Calculated surface energy and mean nearest-neighbour distance of films with (10-10) faces

For this exercise we take 8 films with (10-10) faces and tabulate their surface energy and mean nearest-neighbour distance, values that were calculated with MACE-MPA-0 using MACE.

```
crystal            crystal structure    film  surface energy (J/m²)  mean nearest-neighbour distance (Å)
Ti(10-10)                     P6/mmm  18.5 Å                   2.28                               2.6545
SiO2(10-10)                   P3_121  15.9 Å                   2.23                               1.6019
Mo3P2C(10-10)                    R32   9.4 Å                   2.07                               2.2414
Li3Al2GaO6(10-10)               P31m   4.6 Å                   1.13                               1.7756
ZnCu(10-10)                     R-3m   6.0 Å                   0.97                               2.5322
MgZn5O6(10-10)                  P31m   9.7 Å                   0.93                               1.9564
CuSn(10-10)                NiAs type   7.1 Å                   0.62                               2.5895
InP(10-10)                  wurtzite   3.6 Å                   0.44                               2.5210
```

The mean nearest-neighbour distance does not follow the surface energy in any obvious way here. Of all the crystals in the table, Ti(10-10) has the largest mean nearest-neighbour distance, 2.6545 Å, and SiO2(10-10) the smallest, 1.6019 Å.